**Mean nearest-neighbour distance and formation energy of crystals that contain lead: calculated values**

This table collects mean nearest-neighbour distance and formation energy for 13 crystals that contain lead, all obtained from PBEsol calculations in VASP.

```
crystal             mean nearest-neighbour distance (Å)  formation energy (eV/atom)
AgPbAs (P4_2/mmc)                                 2.622                      0.2215
NiCu2Ag3Pb2 (Amm2)                                2.685                      0.1857
CdPb (R-3m)                                       3.287                      0.0754
Li6FePb2 (P-62m)                                  2.817                      0.0546
Li6ScPb (R-3m)                                    2.771                     -0.0288
CuWPb2Se6 (I4/m)                                  2.581                     -0.1682
Sn3PbTeSe2S (Pmmm)                                2.949                     -0.4201
ZrAg2PbS4 (C2/m)                                  2.627                     -0.7056
CdFePb2O4 (Pmmm)                                  2.105                     -0.9186
NbPb2AsO6 (Pmm2)                                  1.997                     -1.7069
Ba2PbO4 (I4/mmm)                                  2.275                     -2.0702
BaZrSnPbO6 (Pmmm)                                 2.230                     -2.4431
Sr2HfPbO6 (Pmm2)                                  2.166                     -2.5868
```

Sorting by mean nearest-neighbour distance shows a tendency: a larger mean nearest-neighbour distance is usually paired with a higher formation energy. Compare Sn3PbTeSe2S and AgPbAs. The mean nearest-neighbour distance is 2.949 Å for Sn3PbTeSe2S and 2.622 Å for AgPbAs, and the formation energy is -0.4201 eV/atom for Sn3PbTeSe2S and 0.2215 eV/atom for AgPbAs. The crystal with the larger mean nearest-neighbour distance thus has the lower formation energy, against the tendency. The formation energy is highest for AgPbAs, at 0.2215 eV/atom, and lowest for Sr2HfPbO6, at -2.5868 eV/atom. The 5 crystals that contain oxygen have a mean formation energy of -1.9451 eV/atom. The others average -0.0982 eV/atom.